# Table of sheets that contain bismuth: band gap and mean nearest-neighbour distance

Calculated band gap and mean nearest-neighbour distance are given for 14 sheets that contain bismuth. The calculations were done with optB88-vdW in CP2K.

```
crystal              form  band gap (eV)  mean nearest-neighbour distance (Å)
Bi4BrCl3O4   single layer           2.54                                2.621
PbBi2Te4     single layer           1.09                                3.195
Bi5SbS9      single layer           0.96                                2.779
SrBiS2F      single layer           0.94                                2.578
Bi2Se3       single layer           0.93                                2.949
Bi5SbTe9     single layer           0.89                                3.124
CdSnBi2S6    single layer           0.88                                2.594
Bi2Sb2Te5S   single layer           0.86                                2.991
BiSbTeSe2        2 layers           0.59                                2.966
GeSnBi4Te8   single layer           0.23                                3.071
GeBi2Te2Se2  single layer           0.00                                2.980
GeSnBi4S8    single layer           0.00                                2.737
GeSnBi4Se8   single layer           0.00                                2.867
GeBiSbTe4        2 layers           0.00                                3.050
```

No clear tendency links the band gap to the mean nearest-neighbour distance in these data. At the top of the range in mean nearest-neighbour distance stands PbBi2Te4, with 3.195 Å. At the bottom stands SrBiS2F, with 2.578 Å.